For 8 sheets that contain sulfur we collect here the energy above the bulk and density of states near the Fermi level, obtained from calculations with PBE+D3(BJ) in Quantum ESPRESSO 7.5.

| crystal | form | energy above the bulk (J/m²) | DOS within 0.2 eV of the Fermi level (states/eV per atom) |
|---|---|---|---|
| Sn2TeSeS2 | single layer | 0.4 | 0.203 |
| Sn2Pb2Se3S3 | single layer | 0.4 | 0.570 |
| SnTeS | 3 layers | 0.4 | 0.362 |
| ZnSiS3 | 3 layers | 0.5 | 0.240 |
| GaAuS2 | single layer | 0.5 | 0.191 |
| ZnSiCS | 3 layers | 0.5 | 0.228 |
| AuSbS2 | 3 layers | 0.7 | 0.223 |
| Al2CuS4 | single layer | 0.8 | 0.355 |

The density of states near the Fermi level spans a range from 0.191 states/eV per atom for GaAuS2 to 0.570 states/eV per atom for Sn2Pb2Se3S3. The energy above the bulk does not follow the density of states near the Fermi level in any recognisable way across this set.

SnTeS and Al2CuS4 have almost equal density of states near the Fermi level, 0.362 states/eV per atom and 0.355 states/eV per atom, yet their energy above the bulk is quite different: 0.4 J/m² for the first and 0.8 J/m² for the second. A useful split is between the 3 crystals that contain tin and the others. The mean density of states near the Fermi level is 0.378 states/eV per atom for the former and 0.247 states/eV per atom for the latter.